## Computed effective electron mass, formation energy and minimum direct gap for crystals that contain gold

This table covers 9 crystals that contain gold. It shows the effective electron mass, formation energy and minimum direct gap of each. The values were computed with PBEsol, using Quantum ESPRESSO 7.5.

\begin{tabular}{lrrrr}
\hline
crystal & structure & electron mass (mₑ) & formation energy (eV/atom) & minimum direct gap (eV) \\
\hline
Ca2AuN & R3m & 0.14 & -0.80 & 0.708 \\
BaAuSF & P4/nmm & 0.30 & -1.92 & 0.489 \\
Au2GeS3 & Fdd2 & 0.36 & -0.10 & 0.753 \\
LiAuO & Cmme & 0.47 & -0.91 & 1.384 \\
AuAsP2S7 & C2 & 0.48 & -0.06 & 1.144 \\
Cs3AuSe & P6\_3/mmc & 0.56 & -0.53 & 1.850 \\
LiAuRe2O8 & I-4 & 0.72 & -1.40 & 1.138 \\
CsLaAu4O8 & I-4 & 1.43 & -1.01 & 1.543 \\
Ti2AlAuO6 & Pmm2 & 2.97 & -2.28 & 1.385 \\
\hline
\end{tabular}

Crystals with a larger minimum direct gap mostly have a larger effective electron mass as well. This is a tendency, not a strict rule. An exception: LiAuO has a minimum direct gap of 1.384 eV, above the 1.138 eV of LiAuRe2O8. Its effective electron mass, 0.47 mₑ, is smaller than the 0.72 mₑ of LiAuRe2O8. LiAuO and Ti2AlAuO6 have nearly the same minimum direct gap, 1.384 eV and 1.385 eV. Their effective electron mass differs clearly, 0.47 mₑ against 2.97 mₑ. Among the crystals here, 3 contain sulfur. For these, the minimum direct gap averages 0.795 eV. For all others it averages 1.335 eV.